Formation energy, lattice parameter b and volume per atom of crystals of space group Cmce that contain bismuth

For 6 crystals of space group Cmce that contain bismuth, the table gives the formation energy, lattice parameter b and volume per atom as calculated with PBE in VASP.

```
crystal     formation energy (eV/atom)  b (Å)  volume per atom (Å³)
Sr3VBi2Sb                        -0.61   7.06                 36.16
Sr3NiBi3                         -0.61   6.96                 34.97
SrCa2CrBi3                       -0.47   6.87                 34.04
LaBi2                            -0.73   6.49                 33.59
SnBi                              0.05   6.48                 30.24
YBi2                             -0.56   6.32                 30.76
```

Crystals with a larger lattice parameter b mostly have a larger volume per atom as well. One exception is SnBi compared with YBi2: a larger lattice parameter b (6.48 Å against 6.32 Å), but a smaller volume per atom (30.24 Å³ against 30.76 Å³). At 7.06 Å, the lattice parameter b of Sr3VBi2Sb is the largest in the table. At 6.32 Å, that of YBi2 is the smallest. Of the crystals, 3 contain strontium. Their mean lattice parameter b is 6.96 Å, against 6.43 Å for the others.